This table gives calculated values of the mean nearest-neighbour distance and surface energy for 12 films with (010) faces that contain arsenic. The calculations used PET-OMAD-S and were carried out in UPET 0.3.1.

```
crystal            crystal structure    film  mean nearest-neighbour distance (Å)  surface energy (J/m²)
AlIn5As6(010)                     Cm   6.4 Å                                 2.57                   0.56
HfMoAs4(010)                      Cm   6.7 Å                                 2.56                   1.52
GaIn3As4(010)                     Cm   4.2 Å                                 2.51                   0.47
Nb4As3P(010)                      Cm   5.1 Å                                 2.50                   2.50
TaNbAsP(010)                    Imm2   6.9 Å                                 2.50                   2.59
Nb6AsP5(010)                    Imm2  15.1 Å                                 2.50                   2.91
GaInAs2(010)                      Cm   8.3 Å                                 2.49                   0.55
Ga5SbAs4(010)                   Imm2  10.2 Å                                 2.47                   0.62
Al3Ga2Sb2As3(010)                 Cm   4.2 Å                                 2.46                   0.55
Ga2InAs3(010)                 Cmc2_1   3.5 Å                                 2.45                   0.48
AlGa2As2P(010)                  Imm2  11.9 Å                                 2.38                   0.64
Ga2AsP(010)                       Cm  17.6 Å                                 2.36                   0.69
```

The surface energy ranges from 0.47 J/m² for GaIn3As4(010) to 2.91 J/m² for Nb6AsP5(010). No evident connection between the surface energy and the mean nearest-neighbour distance can be discerned in these data. On average, the surface energy is 2.67 J/m² for the 3 crystals that contain niobium and 0.68 J/m² for the others.